For 8 crystals of space group P-6m2 that contain sulfur, the formation energy, maximum zone-centre phonon frequency without LO shift and Young's modulus were calculated with PBE using VASP. The results are collected in the following table.

\begin{tabular}{lrrr}
\hline
crystal & formation energy (eV/atom) & max. phonon at Γ, no LO shift (cm⁻¹) & Young's modulus (GPa) \\
\hline
Ca2SeS & -1.956 & 220.37 & 35.3 \\
Ni2SeS & -0.243 & 222.85 & 36.4 \\
Ba3Se2S & -2.001 & 230.72 & 50.6 \\
Sr3Se2S & -2.025 & 256.39 & 64.3 \\
Ca3Se2S & -1.985 & 278.18 & 75.0 \\
Y2Te2S & -1.492 & 319.58 & 43.3 \\
AlGaIn2S6 & -0.588 & 417.68 & 77.2 \\
TiMoCS & -0.788 & 648.67 & 224.6 \\
\hline
\end{tabular}

A higher Young's modulus generally goes together with a higher maximum zone-centre phonon frequency without LO shift in this table. Sr3Se2S and Y2Te2S run against this tendency. Sr3Se2S has the higher Young's modulus of the two (64.3 GPa against 43.3 GPa), yet its maximum zone-centre phonon frequency without LO shift is lower (256.39 cm⁻¹ against 319.58 cm⁻¹). The maximum zone-centre phonon frequency without LO shift decreases monotonically in the series Ca3Se2S 278.18 cm⁻¹, Sr3Se2S 256.39 cm⁻¹, Ba3Se2S 230.72 cm⁻¹, in which one element descends through its group. Averaged over the 5 crystals that contain selenium, the maximum zone-centre phonon frequency without LO shift is 241.70 cm⁻¹. For the others the average is 461.98 cm⁻¹.